## Calculated maximum atomic spin moments of crystals of space group P-4m2

For 8 crystals of space group P-4m2, the table reports maximum atomic spin moments as obtained from calculations with r2SCAN. These calculations were carried out in VASP. All calculations start from structures that had been relaxed with PBE. Mean atomic masses are fixed by the composition. They do not depend on the calculations.

```json
[
  {"crystal": "Mn3CuN", "max. spin moment of an atom (μB)": 3.5, "mean atomic mass (u)": 48.47},
  {"crystal": "Mn3PdN", "max. spin moment of an atom (μB)": 3.7, "mean atomic mass (u)": 57.05},
  {"crystal": "Fe2Co3Ni3", "max. spin moment of an atom (μB)": 3.0, "mean atomic mass (u)": 58.07},
  {"crystal": "RbAlCuN2", "max. spin moment of an atom (μB)": 0.5, "mean atomic mass (u)": 40.80},
  {"crystal": "MnCoNi3Pt3", "max. spin moment of an atom (μB)": 4.0, "mean atomic mass (u)": 109.40},
  {"crystal": "Cr2HF", "max. spin moment of an atom (μB)": 3.0, "mean atomic mass (u)": 31.00},
  {"crystal": "La2MnCoSn2", "max. spin moment of an atom (μB)": 3.9, "mean atomic mass (u)": 104.85},
  {"crystal": "TaVO4", "max. spin moment of an atom (μB)": 1.9, "mean atomic mass (u)": 49.31}
]
```

MnCoNi3Pt3 shows the largest maximum atomic spin moment in the table, with 4.0 μB. RbAlCuN2 lies at the other end, with 0.5 μB. Where the mean atomic mass is higher, the maximum atomic spin moment is usually larger as well. The trend does not hold for Fe2Co3Ni3 relative to Mn3CuN. The mean atomic mass is higher for Fe2Co3Ni3 (58.07 u) than for Mn3CuN (48.47 u). The maximum atomic spin moment of Fe2Co3Ni3 (3.0 μB) is nonetheless smaller than that of Mn3CuN (3.5 μB). A mean maximum atomic spin moment of 3.8 μB is found for the 4 crystals that contain manganese. The other crystals give a mean of 2.1 μB. Mn3CuN and TaVO4 have nearly the same mean atomic mass, 48.47 u and 49.31 u. Their maximum atomic spin moments differ clearly, at 3.5 μB and 1.9 μB.